Calculated minimum direct gap, mean nearest-neighbour distance, electron affinity and ionisation energy for films that contain selenium

This table covers 18 films that contain selenium. For each, the minimum direct gap, mean nearest-neighbour distance, electron affinity and ionisation energy were computed with PBE. The unnamed code was used.

```
crystal             crystal structure                     film  minimum direct gap (eV)  mean nearest-neighbour distance (Å)  electron affinity (eV)  ionisation energy (eV)
Rb2Se(110)               antifluorite                    5.7 Å                    1.607                                3.360                    1.59                   3.159
La4Se3N2(100)                    Pnnm                   10.8 Å                    0.986                                2.585                    3.45                   4.307
Bi2Sb2Te5Se(010)                   Cm                    4.3 Å                    1.524                                2.771                    3.48                   5.004
Pb2SeS(110)                      P4mm                   18.4 Å                    1.017                                2.837                    3.51                   4.521
K2Au2GeSe4(010)                  Fddd                   14.0 Å                    1.487                                2.631                    3.73                   5.162
Pb5Se3S2(110)                    C2/m                   12.3 Å                    0.932                                2.848                    3.85                   4.747
Zn2SeS(11-20)                       –    8 Å, S at the surface                    2.150                                2.332                    3.88                   6.032
MgZnSe2(11-20)                    R3m                   12.4 Å                    2.044                                2.479                    3.88                   5.929
AlCuSe2(110)                    I-42d                    8.0 Å                    1.564                                2.374                    3.89                   5.322
SnPbSeS(11-20)                    R3m                    6.4 Å                    0.870                                2.655                    3.90                   4.381
GeSn2Te2Se(11-20)                P3m1                    8.7 Å                    0.819                                2.803                    3.99                   4.722
Cd2Hg2SeS3(11-20)                P3m1                    4.3 Å                    1.768                                2.486                    4.05                   5.814
ZnSe(110)                 zinc blende                   18.3 Å                    1.486                                2.454                    4.19                   5.675
Pb4SeS3(11-20)                   R-3m                   10.7 Å                    0.241                                2.840                    4.21                   4.447
ZnCd3Se2S2(010)                    Cm                   10.4 Å                    1.459                                2.465                    4.33                   5.785
Cd5SeS4(11-20)                    R3m                    8.5 Å                    1.591                                2.518                    4.36                   5.947
Cd3Hg2Se2S3(11-20)                R3m                    6.4 Å                    1.202                                2.544                    4.44                   5.644
Zr2SeO3(010)                        –  10 Å, Se at the surface                    2.019                                2.216                    4.58                   6.428
```

Of all entries, the ionisation energy of Zr2SeO3(010) is highest (6.428 eV). That of Rb2Se(110) is lowest (3.159 eV). On the whole, the mean nearest-neighbour distance is smaller in crystals whose ionisation energy is higher. The trend is not without exceptions. Against this tendency, the mean nearest-neighbour distance of Pb5Se3S2(110) (2.848 Å) is larger than that of La4Se3N2(100) (2.585 Å), although Pb5Se3S2(110) has a higher ionisation energy (4.747 eV against 4.307 eV). Of these crystals, 4 contain zinc. Their mean ionisation energy is 5.855 eV. For the others, it is 4.972 eV.